### Iodine-doped crystals that contain sulfur: calculated change in volume per atom and distance to the site's neighbours

Below are 10 iodine-doped crystals that contain sulfur with their change in volume per atom and distance to the site's neighbours, as calculated using VASP 6.6.1 with r2SCAN+D3(BJ).

```
crystal    crystal structure                     defect  change in volume (%)  mean distance to neighbours (Å)
PtSnS4                 P-3m1  I-doped, cell of 24 atoms                   4.6                           2.7327
W2Se3S                 P-6m2  I-doped, cell of 36 atoms                   1.2                           2.8025
W2SeS3                  P3m1  I-doped, cell of 36 atoms                   1.1                           2.8052
GaS                 P6_3/mmc  I-doped, cell of 32 atoms                   2.7                           2.8104
TaS2                P6_3/mmc  I-doped, cell of 24 atoms                   3.8                           2.8501
Ta2Se3S                 P3m1  I-doped, cell of 24 atoms                   2.3                           2.8610
Sb2AsS2                 C2/m  I-doped, cell of 30 atoms                   2.9                           2.9176
HfSeS                  P-3m1  I-doped, cell of 24 atoms                   3.1                           2.9407
HfSnSe2S2               P3m1  I-doped, cell of 24 atoms                   3.0                           2.9525
Sb2S3                   Pnma  I-doped, cell of 40 atoms                   2.6                           2.9550
```

Of all entries, I-doped PtSnS4 has the largest change in volume per atom at 4.6 %, while I-doped W2SeS3 has the smallest at 1.1 %. Sorting by change in volume per atom does not bring the distances to the site's neighbours into any recognisable pattern. Mean change in volume per atom: 2.1 % for the 5 crystals that contain selenium, 3.3 % for all others.